# Crystals of space group Pmmm: band gap and formation energy

For 8 crystals of space group Pmmm, the band gap and formation energy below were calculated with PBE in ABINIT. The mean atomic mass is not a calculated result. It follows from the formula.

| crystal | mean atomic mass (u) | band gap (eV) | formation energy (eV/atom) |
|---|---|---|---|
| BaSrZrSnO6 | 53 | 3.135 | -2.698 |
| CsKPdBr4 | 85 | 1.274 | -1.285 |
| Cs2Sn2I3Br3 | 112 | 0.412 | -1.188 |
| Rb3K3Ag2O2 | 62 | 0.188 | -0.551 |
| TaCoCuIr | 124 | 0.000 | -0.290 |
| In2Pt10SeC | 162 | 0.000 | 0.027 |
| TaCoRhIr | 134 | 0.000 | -0.501 |
| Ti4Al2BiSb | 72 | 0.000 | -0.178 |

Where the formation energy is higher, the band gap tends to be smaller.